For 15 crystals that contain platinum, the table gives the density, formation energy, volume per atom and density of states near the Fermi level calculated with optB88-vdW in VASP 6.6.1.

```
crystal,density (g/cm³),formation energy (eV/atom),volume per atom (Å³),DOS within 0.2 eV of the Fermi level (states/eV per atom)
Al3Pt2 (P-3m1),9.60,-1.0303,16.3,0.18
PdPtSi2 (P2_1/m),9.63,-0.5332,15.4,0.26
Mg2Pt (antifluorite),6.63,-0.7324,20.3,0.29
NiPt2Si6 (Immm),7.29,-0.2852,15.6,0.29
Al2Pt (antifluorite),7.89,-0.9604,17.5,0.40
In2Pt (antifluorite),10.40,-0.4578,22.6,0.41
Ga2Pt (antifluorite),10.21,-0.5549,18.1,0.45
LiPt2Sn (Heusler),13.30,-0.5996,16.1,0.45
PdPtSi (P6_3/mmc),12.25,-0.3224,14.9,0.47
NiPtMo2 (P2/m),12.68,0.0063,14.6,1.06
Ta3Pt (Pm-3n),17.54,-0.4020,17.5,1.21
FeNi6Pt (P4/mmm),10.78,-0.0647,11.6,1.28
Ni6PdPt (P4/mmm),11.20,-0.0181,12.1,1.65
Pd5Pt3 (R-3m),15.06,-0.0272,15.4,2.10
Pd3Pt (P-6m2),13.83,0.0243,15.4,2.28
```

Volume per atom ranges from 11.6 Å³ for FeNi6Pt to 22.6 Å³ for In2Pt. The table shows a tendency for a higher formation energy to go along with a smaller volume per atom. In2Pt and Al3Pt2 go against this tendency. The formation energy of In2Pt is higher (−0.4578 eV/atom against −1.0303 eV/atom), but its volume per atom is larger (22.6 Å³ against 16.3 Å³).